# Computed maximum atomic spin moment, gap between filled and empty levels and outward shift of the neighbours for a set of point defects in crystals that contain oxygen

This table gives calculated maximum atomic spin moment, gap between filled and empty levels and outward shift of the neighbours for 7 point defects in crystals that contain oxygen. The method is PBEsol, and the program is the unnamed code.

| crystal | crystal structure | defect | max. spin moment of an atom (μB) | gap between filled and empty levels (eV) | mean outward shift of neighbours (Å) |
|---|---|---|---|---|---|
| Li2TaNbO6 | R3 | Nb vacancy, cell of 39 atoms | 0.846 | 0.000 | 0.28 |
| SrTiO3 | I4/mcm | Sr-on-Ti antisite, cell of 40 atoms | 0.414 | 0.534 | 0.24 |
| AlPO4 | I-4 | Al-on-P antisite, −1% biaxial strain in the (001) plane, cell of 30 atoms | 0.369 | 0.545 | 0.18 |
| AlGa2InO6 | Cm | Ga vacancy (site 2 of 2), cell of 29 atoms | 0.546 | 0.000 | 0.17 |
| MgZnSn2O6 | R3 | Zn vacancy, cell of 39 atoms | 0.220 | 0.000 | 0.15 |
| YNbGe2O8 | I-4 | Nb-on-Ge antisite (site 2 of 2), cell of 24 atoms | 0.229 | 0.000 | 0.09 |
| NaCoO2 | R-3m | Na vacancy, cell of 27 atoms | 0.119 | 0.000 | 0.03 |

The maximum atomic spin moment and the outward shift of the neighbours tend to rise together: a larger maximum atomic spin moment usually comes with a larger outward shift of the neighbours. The Ga vacancy in AlGa2InO6 and the Sr-on-Ti antisite in SrTiO3 go against the tendency. With 0.546 μB against 0.414 μB, the maximum atomic spin moment of the Ga vacancy in AlGa2InO6 is larger, while its outward shift of the neighbours, 0.17 Å, is smaller than that of the Sr-on-Ti antisite in SrTiO3, 0.24 Å. The Nb vacancy in Li2TaNbO6 has the largest outward shift of the neighbours in the table, 0.28 Å, and the Na vacancy in NaCoO2 has the smallest, at 0.03 Å.